Below are the mean nearest-neighbour distance and density of 6 crystals that contain mercury. They were calculated with HSEsol. The program was VASP 6.6.1. Mean atomic mass comes directly from the formula. The calculations do not produce it.

```
crystal     structure  mean atomic mass (u)  mean nearest-neighbour distance (Å)  density (g/cm³)
HgTe      zinc blende                164.09                                2.807              8.0
Hg2SeS          P-4m2                128.05                                2.572              7.9
HgPbSeS          P3m1                129.71                                2.659              6.9
CdHgSeS          P3m1                106.01                                2.556              6.6
ZnHgSeS          P3m1                 94.25                                2.406              6.6
Zn3HgSe4        P-4m2                 89.08                                2.468              6.2
```

The table shows a tendency. The mean atomic mass mostly grows with the density. Compare Hg2SeS with HgPbSeS. The density is higher for Hg2SeS (7.9 g/cm³ against 6.9 g/cm³). The mean atomic mass is lower for Hg2SeS (128.05 u against 129.71 u). This runs against the tendency. HgPbSeS has heavier atoms than Hg2SeS. One might expect it to be denser. Yet its volume per atom is 31.03 Å³, while that of Hg2SeS is 26.80 Å³. Because density is mean atomic mass over volume per atom, the extra room makes HgPbSeS less dense.